Table of refractive index at 193 nm and refractive index at 589 nm for crystals that contain oxygen

Each row of the table is one of 11 crystals that contain oxygen. The columns give refractive index at 193 nm and refractive index at 589 nm, calculated with r2SCAN (shifted to the DD-r2SCANH gap) and the program VASP.

```
crystal           structure  refractive index at 193 nm  refractive index at 589 nm
Bi2TeO6                Cmce                       3.047                       2.243
HfSnPb2O6            P4/mmm                       2.495                       2.319
ZrSnPb2O6            P4/mmm                       2.477                       2.346
ZrTiPb2O6            P4/mmm                       2.464                       2.538
CaTiO3     cubic perovskite                       2.362                       2.244
Ca2ZrTiO6            P4/mmm                       2.296                       2.063
SrCaTi2O6            P4/mmm                       2.108                       2.251
Ba2ZrTiO6            P4/mmm                       2.059                       2.168
SiSn6O8               F-43m                       2.013                       2.243
Sr2ZrTiO6            P4/mmm                       1.988                       2.077
MgSiO3                 Cmcm                       1.737                       1.652
```

For Bi2TeO6 the refractive index at 193 nm is 3.047, the highest value in the table. For MgSiO3 it is 1.737, the lowest value. Next we compare the refractive index at 193 nm with the refractive index at 589 nm. Crystals with a higher refractive index at 193 nm mostly have a higher refractive index at 589 nm as well. Bi2TeO6 and ZrTiPb2O6 run against this tendency. Although Bi2TeO6 has the higher refractive index at 193 nm (3.047, compared with 2.464 for ZrTiPb2O6), its refractive index at 589 nm of 2.243 is lower than the 2.538 of ZrTiPb2O6. Likewise, Ca2ZrTiO6 does not follow the tendency when set beside SiSn6O8. Its refractive index at 193 nm of 2.296 is higher than the 2.013 of SiSn6O8. Its refractive index at 589 nm of 2.063 is nevertheless lower than the 2.243 of SiSn6O8. Look at Ca2ZrTiO6 2.296, Sr2ZrTiO6 1.988, Ba2ZrTiO6 2.059. The crystals differ only in one element, which descends its group. The refractive index at 193 nm neither rises nor falls all the way.